The table lists density of states near the Fermi level and formation energy for 8 crystals of space group Fm-3m, calculated with PBEsol in VASP 6.6.1. Mean atomic masses are listed for reference. They follow from the formula alone.

\begin{tabular}{lrrr}
\hline
crystal & mean atomic mass (u) & DOS within 0.2 eV of the Fermi level (states/eV per atom) & formation energy (eV/atom) \\
\hline
Ga6Mo & 73 & 0.84 & 0.05 \\
Zn6Mo & 70 & 0.73 & -0.01 \\
Ga7Mo & 73 & 0.70 & 0.07 \\
LaMgNi2S6 & 47 & 0.65 & -0.63 \\
Ba2NiMoS6 & 62 & 0.65 & -1.00 \\
Au3Sn & 177 & 0.21 & -0.04 \\
Rb2GaAuBr6 & 92 & 0.18 & -1.12 \\
LiW2O6 & 52 & 0.14 & -2.22 \\
\hline
\end{tabular}

Crystals with a higher formation energy mostly have a higher density of states near the Fermi level as well. The tendency does not hold for Au3Sn and Ba2NiMoS6. The formation energy of Au3Sn is higher, at -0.04 eV/atom against -1.00 eV/atom, but its density of states near the Fermi level is lower: 0.21 states/eV per atom against 0.65 states/eV per atom. For the 4 crystals that contain molybdenum, the mean density of states near the Fermi level is 0.73 states/eV per atom. For all other crystals it is 0.29 states/eV per atom.

These results do not show that each crystal can be made. Some of them exist only on paper.